Crystals of space group P3_221 and their density and elastic constant C12

Below are 8 crystals of space group P3_221. We calculated their density and elastic constant C12 with PBEsol, using VASP.

```
crystal  density (g/cm³)  C12 (GPa)
Te                  6.62      13.11
AlNO4               2.96      50.07
SiS2                2.43      29.49
S                   2.14       2.57
Se                  5.45      10.41
HgTe                9.10      16.47
SnO2                5.07      13.34
AlAsO4              3.30      14.76
```

Density and elastic constant C12 seem unrelated in this set of crystals. Neither follows the other in a clear way.